Here 9 crystals that contain mercury are listed with formation energy, density and volume per atom. These values were calculated in Quantum ESPRESSO 7.5 with PBEsol. Unlike the other columns, the mean atomic mass follows directly from the formula.

```
crystal               formation energy (eV/atom)  mean atomic mass (u)  density (g/cm³)  volume per atom (Å³)
Hg2Ge (antifluorite)                       0.155                157.94           11.054                  23.7
HgPb5Te3S3 (P3m1)                         −0.196                142.96            6.521                  36.4
Hg2Sb2Te5 (P-3m1)                         −0.075                142.52            8.079                  29.3
La3Cd2Hg (P-3m1)                          −0.392                140.36            8.138                  28.6
In2HgTe4 (I-4)                            −0.248                134.38            6.510                  34.3
HgPdPb2O4 (P4/mmm)                        −0.573                 98.18            9.180                  17.8
Rb2HgBiF6 (Fm-3m)                         −2.203                 69.45            5.406                  21.3
Cr12CdHgGe2 (Fm-3)                         0.178                 67.64            9.023                  12.4
Be5Hg2TeS6 (R3m)                          −0.603                 54.73            5.014                  18.1
```

The volume per atom is largest for HgPb5Te3S3 (36.4 Å³). It is smallest for Cr12CdHgGe2 (12.4 Å³). Where the mean atomic mass is higher, the volume per atom is usually larger too. Compare Hg2Ge with In2HgTe4. The mean atomic mass of Hg2Ge is higher: 157.94 u against 134.38 u. The volume per atom of Hg2Ge is smaller: 23.7 Å³ against 34.3 Å³. Crystals that contain tellurium number 4. Their volume per atom averages 29.5 Å³. The rest average 20.8 Å³.